# The band gaps of crystals of space group C2 from calculation

I calculated the band gaps of 15 crystals of space group C2 with rSCAN, using GPAW 26.7.0, and collect the results in the table below. The structures used here had been relaxed with PBEsol in advance. I obtained the mean atomic mass from the chemical formula alone, not from the calculations.

```
crystal      mean atomic mass (u)  band gap (eV)
CsRbTiI3Br3                 98.52            0.9
HfTaSi2Ge2                  93.48            0.0
ZrHfTeSeS2                  90.07            1.4
ZrHfSe2S2                   81.96            1.9
ZrTaSi2Ge2                  78.93            0.0
TaVSi2Ge2                   72.22            0.0
TiTaSi2Ge2                  71.71            0.0
LuYSi2O7                    39.28            5.4
SiGeSn2O8                   38.84            3.3
HfSi3Ge2N8                  37.15            2.4
LaYSi2O7                    36.00            5.4
Si3Ge2SnN8                  32.88            2.8
Si2SnO6                     30.10            4.0
NaGaSiGeO6                  28.94            4.3
YScSi2O7                    27.46            5.3
```

Crystals with a higher mean atomic mass tend to have a smaller band gap, although the trend is not strict. I find a departure from this tendency in LuYSi2O7 and Si3Ge2SnN8. The mean atomic mass is 39.28 u for LuYSi2O7 and 32.88 u for Si3Ge2SnN8, so it is higher for LuYSi2O7, yet the band gap of LuYSi2O7, 5.4 eV, is larger than the 2.8 eV of Si3Ge2SnN8. I also find the opposite behaviour for ZrHfTeSeS2 and TiTaSi2Ge2, where the higher mean atomic mass belongs to ZrHfTeSeS2 (90.07 u, compared with 71.71 u for TiTaSi2Ge2) but the band gap of ZrHfTeSeS2, 1.4 eV, is larger than the 0.0 eV obtained for TiTaSi2Ge2. Averaged over the 3 crystals that contain yttrium, the band gap is 5.4 eV. For the other crystals the mean is 1.8 eV.